**Density of states near the Fermi level and Fermi velocity for a set of crystals of two elements**

For this exercise I calculated the density of states near the Fermi level and Fermi velocity of 12 crystals of two elements with rSCAN, running VASP, and collected the results in the table below. Before these calculations, I relaxed the crystal structures with a different method, r2SCAN. The mean atomic mass column is taken from the formula, not from the calculations.

```
crystal            mean atomic mass (u)  DOS within 0.2 eV of the Fermi level (states/eV per atom)  mean Fermi velocity (×10⁵ m/s)
CaZn2 (P6/mmm)                     56.9                                                      0.627                             6.3
TiH2 (fluorite)                    16.6                                                      0.555                             2.0
NiRu2 (CdI2 type)                  86.9                                                      1.371                             3.8
HfAl (Cmcm)                       102.7                                                      0.518                             5.2
Ag3Bi (Pmm2)                      133.1                                                      0.293                             9.8
CoCu (NiAs type)                   61.2                                                      0.536                             5.0
Pt2Si (I4/mmm)                    139.4                                                      0.237                            11.1
Ag3Sb (Pmm2)                      111.3                                                      0.286                             9.5
InAu (P4/mmm)                     155.9                                                      0.262                            13.6
TiSi (Cmcm)                        38.0                                                      0.357                             3.4
NbAg (Pmma)                       100.4                                                      0.601                             4.6
LiAg3 (I4/mmm)                     82.6                                                      0.280                            11.3
```

Of all entries, NiRu2 has the highest density of states near the Fermi level, at 1.371 states/eV per atom, and Pt2Si the lowest, at 0.237 states/eV per atom. On the whole, density of states near the Fermi level falls as Fermi velocity rises in this table, though not in every case. Not every pair fits. The density of states near the Fermi level of CaZn2 is higher than that of TiSi (0.627 states/eV per atom against 0.357 states/eV per atom), although the Fermi velocity of CaZn2 is higher (6.3 ×10⁵ m/s against 3.4 ×10⁵ m/s).